This table holds the electron affinity and band gap of 8 single layers that contain selenium. All values were computed in SIESTA at the WC level.

| crystal | electron affinity (eV) | band gap (eV) |
|---|---|---|
| ZrSe2 | 5.258 | 0.447 |
| PdSeO3 | 4.203 | 0.945 |
| PbSe | 3.224 | 1.298 |
| Bi2Se3 | 5.101 | 0.935 |
| ZrHf2Se6 | 5.158 | 0.535 |
| SnSe2 | 5.303 | 0.771 |
| InSe | 4.296 | 1.678 |
| GeSe | 3.492 | 1.045 |

The largest band gap in the set belongs to InSe at 1.678 eV, the smallest to ZrSe2 at 0.447 eV. Sorting by electron affinity roughly sorts by band gap as well, but in the opposite direction. One case against the tendency: InSe has an electron affinity of 4.296 eV and GeSe one of 3.492 eV, but the band gap of InSe (1.678 eV) is larger than that of GeSe (1.045 eV).